**Computed density, formation energy and density of states near the Fermi level for a set of crystals that contain carbon**

For 14 crystals that contain carbon, the density, formation energy and density of states near the Fermi level were calculated with AM05 using SIESTA, and the results are collected in the table below.

| crystal | structure | density (g/cm³) | formation energy (eV/atom) | DOS within 0.2 eV of the Fermi level (states/eV per atom) |
|---|---|---|---|---|
| TaC | rock salt | 14.7 | -0.7105 | 0.3 |
| HfTaC2 | P4/mmm | 13.9 | -0.8786 | 0.3 |
| NbW2CN2 | P-6m2 | 13.5 | -0.7929 | 0.3 |
| Hf3VWC5 | R3m | 12.4 | -0.6954 | 0.3 |
| SrAu4TeC | R3m | 11.5 | 0.3465 | 0.5 |
| TaNb3C2N2 | C2/m | 9.9 | -1.0136 | 0.3 |
| ZrHfC2 | I4_1/amd | 9.8 | -0.9864 | 0.1 |
| NbMoCN | P3m1 | 8.5 | -0.6118 | 0.3 |
| Ti3VWC5 | R3m | 7.5 | -0.7082 | 0.3 |
| SrCu4TeC | R3m | 7.0 | 0.1951 | 0.3 |
| Ge3C | P-4m2 | 5.5 | 0.5702 | 0.1 |
| ZrC | R-3m | 5.2 | 0.2334 | 0.5 |
| SiC | R3m | 3.2 | 0.4111 | 0.1 |
| Na6TeC | R-3m | 2.1 | 0.2424 | 0.4 |

As a rule, though not in every case, the formation energy is lower where the density is higher. TaC and TaNb3C2N2 go against this tendency. TaC has the higher density (14.7 g/cm³ against 9.9 g/cm³), yet its formation energy is higher (-0.7105 eV/atom against -1.0136 eV/atom). The comparison of SrAu4TeC with Ti3VWC5 also runs counter to the trend. With 11.5 g/cm³, SrAu4TeC has the higher density (the value for Ti3VWC5 is 7.5 g/cm³), but its formation energy of 0.3465 eV/atom is higher than the -0.7082 eV/atom obtained for Ti3VWC5.